# Calculated effective electron mass and band gap for crystals that contain nitrogen

Below you will find effective electron mass and band gap of 11 crystals that contain nitrogen. The numbers come from optB88-vdW calculations run in SIESTA 5.4.2. All structures used here come from an earlier relaxation with r2SCAN. Unlike the other columns, mean atomic mass follows from the chemical formula alone.

| crystal | structure | electron mass (mₑ) | band gap (eV) | mean atomic mass (u) |
|---|---|---|---|---|
| Na4PC4N3 | Fmm2 | 1.561 | 3.245 | 18 |
| Na4P3C4N | Fmm2 | 1.079 | 2.504 | 21 |
| Sc2Ga2InN5 | C2/m | 0.548 | 1.918 | 41 |
| YSc2In2N5 | Imm2 | 0.286 | 1.004 | 48 |
| YScInN3 | C2/m | 0.385 | 0.913 | 48 |
| Ba2AuN | R3m | 0.235 | 0.860 | 121 |
| Y2ScIn5N8 | Pm | 0.117 | 0.779 | 57 |
| Y2Sc2InN5 | C2/m | 0.362 | 0.776 | 45 |
| Y6ScInN8 | C2/m | 0.273 | 0.534 | 50 |
| Y6Sc4GaInN12 | C2/m | 0.261 | 0.486 | 44 |
| Y2Sc5InN8 | Pm | 0.260 | 0.440 | 39 |

Na4PC4N3 comes out on top for band gap with 3.245 eV, while Y2Sc5InN8 sits at the bottom with 0.440 eV. In most cases a larger band gap goes along with a larger effective electron mass. The trend breaks for Ba2AuN and Y6ScInN8. With 0.860 eV against 0.534 eV, the band gap of Ba2AuN is larger, while its effective electron mass of 0.235 mₑ is smaller than the 0.273 mₑ of Y6ScInN8. Y2ScIn5N8 and Y6Sc4GaInN12 do not follow the trend either. The band gap of Y2ScIn5N8 is larger (0.779 eV versus 0.486 eV), while its effective electron mass is smaller (0.117 mₑ versus 0.261 mₑ for Y6Sc4GaInN12). Crystals that contain yttrium (7 of them) average 0.705 eV in band gap, compared with 2.132 eV for the remainder.